**Worked example: band gap and effective electron mass of crystals that contain arsenic**

We start with a table of 9 crystals that contain arsenic. Its columns show the band gap and effective electron mass, each calculated with the unnamed code at the PBE+D3(BJ) level.

| crystal | band gap (eV) | electron mass (mₑ) |
|---|---|---|
| AsPO4 (Pnma) | 4.674 | 1.220 |
| NbAsS4 (I-4) | 0.381 | 0.863 |
| GaB3AsN3 (Pmm2) | 0.788 | 0.573 |
| Sb2AsI2Cl (Pmc2_1) | 0.415 | 0.452 |
| As2SeSBrCl (Pm) | 1.236 | 0.373 |
| As4Se2S2Br3Cl (Pm) | 1.169 | 0.348 |
| As2SeSBr2 (P2_1/m) | 1.169 | 0.331 |
| As2S3 (C2/m) | 0.851 | 0.321 |
| Al2SbAs (P3m1) | 0.370 | 0.110 |

For these crystals, the band gap and the effective electron mass do not appear to be related in any clear way. The effective electron mass ranges from 0.110 mₑ for Al2SbAs up to 1.220 mₑ for AsPO4.

It is worth remembering that not all of these crystals need to be makeable, and calculations of this kind cannot tell us which are. Some exist only on paper.